### Calculated change in volume per atom, distance to the site's neighbours and gap between filled and empty levels of point defects in crystals that contain caesium

Each row is one of 20 point defects in crystals that contain caesium. The columns give the change in volume per atom, distance to the site's neighbours and gap between filled and empty levels. These were calculated in VASP with PBEsol.

<table>
<tr><th>crystal</th><th>crystal structure</th><th>defect</th><th>change in volume (%)</th><th>mean distance to neighbours (Å)</th><th>gap between filled and empty levels (eV)</th></tr>
<tr><td>Cs2AgBiBr6</td><td>Fm-3m</td><td>Na-doped, cell of 40 atoms</td><td>1.029</td><td>2.807</td><td>1.104</td></tr>
<tr><td>CsAg2Br3</td><td>Cmcm</td><td>S-doped, cell of 24 atoms</td><td>-3.072</td><td>2.469</td><td>0.026</td></tr>
<tr><td>CsHSO4</td><td>P2_1/c</td><td>Rb-doped, cell of 28 atoms</td><td>-2.275</td><td>3.235</td><td>5.619</td></tr>
<tr><td>Cs2Te5</td><td>Cmcm</td><td>25% Ba</td><td>-4.998</td><td>3.735</td><td>0.000</td></tr>
<tr><td>Cs2NiO2</td><td>I4/mmm</td><td>Ga-doped, cell of 25 atoms</td><td>0.451</td><td>1.687</td><td>0.000</td></tr>
<tr><td>Cs2SnBr6</td><td>Fm-3m</td><td>16.7% Se</td><td>-3.120</td><td>2.572</td><td>0.000</td></tr>
<tr><td>Cs3ZnBr5</td><td>I4/mcm</td><td>Al-doped, cell of 36 atoms</td><td>1.202</td><td>2.526</td><td>0.235</td></tr>
<tr><td>CsNiCl3</td><td>P6_3/mmc</td><td>25% Cu</td><td>0.894</td><td>2.439</td><td>0.100</td></tr>
<tr><td>CsBC7</td><td>Amm2</td><td>3.57% P</td><td>3.385</td><td>1.701</td><td>0.000</td></tr>
<tr><td>Cs2O</td><td>R-3m</td><td>14.3% N</td><td>3.156</td><td>2.914</td><td>0.251</td></tr>
<tr><td>Cs2PbO3</td><td>Cmcm</td><td>5.56% N</td><td>0.462</td><td>2.130</td><td>0.403</td></tr>
<tr><td>Cs2ReCl6</td><td>Fm-3m</td><td>S-doped, cell of 36 atoms</td><td>-0.466</td><td>2.167</td><td>0.000</td></tr>
<tr><td>Cs2PdI6</td><td>Fm-3m</td><td>Ir-doped, cell of 36 atoms</td><td>0.955</td><td>2.668</td><td>0.000</td></tr>
<tr><td>CsY2AsC</td><td>P4mm</td><td>Si-doped, cell of 30 atoms</td><td>4.533</td><td>2.817</td><td>0.348</td></tr>
<tr><td>CsCl</td><td>CsCl type</td><td>Se-doped, cell of 32 atoms</td><td>1.101</td><td>3.593</td><td>0.000</td></tr>
<tr><td>Cs2InAgCl6</td><td>Fm-3m</td><td>Ga-doped, cell of 40 atoms</td><td>-1.490</td><td>2.397</td><td>0.694</td></tr>
<tr><td>CsCuO2</td><td>Cmcm</td><td>25% Zn</td><td>1.296</td><td>1.904</td><td>0.216</td></tr>
<tr><td>CsCdF3</td><td>cubic perovskite</td><td>Rb-doped, cell of 40 atoms</td><td>-0.429</td><td>3.123</td><td>3.169</td></tr>
<tr><td>Cs2PdCl4</td><td>P4/mmm</td><td>In-doped, cell of 28 atoms</td><td>2.080</td><td>2.632</td><td>0.270</td></tr>
<tr><td>CsClO3</td><td>P2_1/m</td><td>12.5% Se</td><td>0.448</td><td>1.677</td><td>0.772</td></tr>
</table>

Knowing the distance to the site's neighbours does not help to predict the gap between filled and empty levels in this set.